This table holds surface energy, work function and mean nearest-neighbour distance for 15 films that contain germanium. The values come from PBE calculations run in GPAW 26.7.0.

```
crystal             crystal structure    film  surface energy (J/m²)  work function (eV)  mean nearest-neighbour distance (Å)
Ta3Si4Ge2(001)                   C222  13.3 Å                    2.3               4.265                                 2.57
NiRuGe2(010)                   Pmn2_1   5.7 Å                    2.2               4.624                                 2.43
HfVGe(001)                     I4/mmm  14.4 Å                    1.9               3.168                                 2.65
CoGe(100)                        C2/m  11.6 Å                    1.7               4.467                                 2.37
RuGe(001)                       P2_13   9.8 Å                    1.6               4.563                                 2.48
TiSiGe(001)                      C2/c   4.4 Å                    1.5               3.855                                 2.52
FeGe(10-10)                    P6/mmm   5.7 Å                    1.5               4.444                                 2.43
MgMnGe(100)                    P4/nmm   9.7 Å                    1.3               4.220                                 2.57
LaCu2Ge2(100)                  I4/mmm   6.4 Å                    1.3               3.908                                 2.60
PtGe(001)                        Pnma   9.2 Å                    1.1               4.630                                 2.51
Ca2GeSn(010)                     Amm2   9.4 Å                    0.8               3.474                                 2.92
Si3Ge5C2(010)                      Cm   5.5 Å                    0.8               4.579                                 2.09
Ba3Al3SiGe2(10-10)                R32   6.6 Å                    0.7               3.182                                 2.80
CuAuGe2(10-10)                  P-3m1   3.4 Å                    0.5               4.518                                 2.47
GeSn(100)                        Fmmm   8.2 Å                    0.4               4.221                                 2.73
```

There is a tendency for the work function to be smaller in crystals whose mean nearest-neighbour distance is larger. An exception appears with PtGe(001) (mean nearest-neighbour distance 2.51 Å, work function 4.630 eV) and CoGe(100) (mean nearest-neighbour distance 2.37 Å, work function 4.467 eV): the crystal with the larger mean nearest-neighbour distance, PtGe(001), has the larger work function. A close match in mean nearest-neighbour distance does not mean a close work function: TiSiGe(001) (2.52 Å, 3.855 eV) and PtGe(001) (2.51 Å, 4.630 eV) show this. The largest work function in the table belongs to PtGe(001), at 4.630 eV. At the other end is HfVGe(001), with 3.168 eV.